The table below lists the change in volume per atom and distance to the site's neighbours of 11 point defects in crystals that contain tellurium, all calculated with PET-OMat-S+D3(BJ) in UPET.

<table>
<tr><th>crystal</th><th>crystal structure</th><th>defect</th><th>change in volume (%)</th><th>mean distance to neighbours (Å)</th></tr>
<tr><td>CdHg4Te5</td><td>I-4m2</td><td>Cu-doped, cell of 30 atoms</td><td>-2.55</td><td>2.56</td></tr>
<tr><td>Zn5CdTeSe5</td><td>Cm</td><td>20% Cu</td><td>-2.39</td><td>2.41</td></tr>
<tr><td>Zn2CdTe3</td><td>P3m1</td><td>8.33% As</td><td>-2.06</td><td>2.46</td></tr>
<tr><td>W2TeSe3</td><td>P3m1</td><td>25% P</td><td>-1.76</td><td>2.45</td></tr>
<tr><td>Sb4Te3Se3</td><td>Pm</td><td>Si-doped, cell of 40 atoms</td><td>-1.27</td><td>2.86</td></tr>
<tr><td>Cd2Hg3Te5</td><td>R3m</td><td>11.1% Al</td><td>-0.77</td><td>2.66</td></tr>
<tr><td>BiTe</td><td>P-3m1</td><td>Sn-doped, cell of 36 atoms</td><td>-0.72</td><td>3.00</td></tr>
<tr><td>Ga8Te2Se5S</td><td>P3m1</td><td>16.7% Br</td><td>-0.45</td><td>2.63</td></tr>
<tr><td>Zn2Cd3Hg2Te7</td><td>R3m</td><td>4.76% Sb</td><td>-0.21</td><td>2.73</td></tr>
<tr><td>CsGdCdTe3</td><td>Cmcm</td><td>Bi-doped, cell of 36 atoms</td><td>-0.06</td><td>3.10</td></tr>
<tr><td>MgCd4Te4Se</td><td>Cm</td><td>8.33% Sb</td><td>0.05</td><td>2.73</td></tr>
</table>

Crystals with a larger change in volume per atom tend to have a larger distance to the site's neighbours as well, though the rule is not without exceptions. Compare Ga8Te2Se5S with 16.7% Br with Si-doped Sb4Te3Se3. The change in volume per atom is -0.45 % for Ga8Te2Se5S with 16.7% Br and -1.27 % for Si-doped Sb4Te3Se3, so that of Ga8Te2Se5S with 16.7% Br is larger. Even so, the distance to the site's neighbours of Ga8Te2Se5S with 16.7% Br, 2.63 Å, is smaller than that of Si-doped Sb4Te3Se3, 2.86 Å. The largest distance to the site's neighbours in the table belongs to Bi-doped CsGdCdTe3 (3.10 Å), the smallest to Zn5CdTeSe5 with 20% Cu (2.41 Å). The 3 crystals that contain zinc have a mean distance to the site's neighbours of 2.53 Å, the others one of 2.75 Å.